Calculated minimum direct gap, mean nearest-neighbour distance, surface energy and electron affinity of films with (11-20) faces that contain oxygen

Listed below are the minimum direct gap, mean nearest-neighbour distance, surface energy and electron affinity of 8 films with (11-20) faces that contain oxygen. None of the values is taken from experiment: each was calculated with r2SCAN, with the unnamed code used for the runs.

```
crystal          crystal structure    film  minimum direct gap (eV)  mean nearest-neighbour distance (Å)  surface energy (J/m²)  electron affinity (eV)
LiSbO3(11-20)                  R-3   7.8 Å                      2.7                                 1.95                  1.430                     4.9
CoAgO2(11-20)             P6_3/mmc   7.1 Å                      0.3                                 1.91                  1.706                     4.5
NaNbO3(11-20)                  R3c   8.2 Å                      3.4                                 1.94                  1.109                     4.2
ZnAlInO4(11-20)                R3m   4.9 Å                      1.8                                 1.89                  1.414                     4.1
InCuO2(11-20)                 R-3m  10.1 Å                      0.5                                 1.90                  1.071                     4.0
CaSnO3(11-20)                  R-3  11.0 Å                      2.9                                 2.08                  1.307                     3.6
AlBiO3(11-20)                  R-3   5.0 Å                      3.3                                 1.89                  0.839                     2.8
RbBrO3(11-20)                  R3m  12.3 Å                      4.6                                 1.92                  0.217                     2.3
```

The surface energy and the minimum direct gap are seen to move in opposite directions in most cases, so that crystals with a higher surface energy tend to show a smaller minimum direct gap. If LiSbO3(11-20) is compared with InCuO2(11-20), the tendency is seen to be reversed. The surface energy of LiSbO3(11-20) (1.430 J/m²) is higher than that of InCuO2(11-20) (1.071 J/m²), whereas its minimum direct gap (2.7 eV) is larger than that of InCuO2(11-20) (0.5 eV). The largest minimum direct gap in the table is found for RbBrO3(11-20), at 4.6 eV, and the smallest minimum direct gap for CoAgO2(11-20), at 0.3 eV.